Below are 12 crystals of space group Pm-3m that contain lead with their lattice parameter a, Debye temperature, Young's modulus and longitudinal speed of sound, as calculated using UPET with PET-OMAD-S.

```
crystal,a (Å),elastic Debye temperature (K),Young's modulus (GPa),longitudinal speed of sound (km/s)
La3PbTe4,6.4053,147,39.2,3.38
Pb4TeS3,6.0760,191,61.7,3.25
GePb3Se4,5.9940,193,61.0,3.25
Pb4SeS3,5.9575,197,64.0,3.30
CdPb3F8,5.7665,227,61.1,3.79
Ba3PbF8,6.0978,229,50.8,3.85
MgPb3S4,5.7760,245,77.6,3.86
Sr3PbO,5.1163,269,85.5,3.91
Sr3PbS4,5.9557,281,75.7,4.43
Mg3PbSe4,5.6725,286,81.6,4.24
Mg8Ge3Pb,6.4779,339,78.1,4.84
Mg3PbS4,5.4252,378,102.0,5.36
```

As a general tendency, a larger lattice parameter a goes with a lower Young's modulus in this table. Compare Mg8Ge3Pb with CdPb3F8. The lattice parameter a of Mg8Ge3Pb is larger (6.4779 Å against 5.7665 Å), yet its Young's modulus (78.1 GPa) is higher than that of CdPb3F8 (61.1 GPa).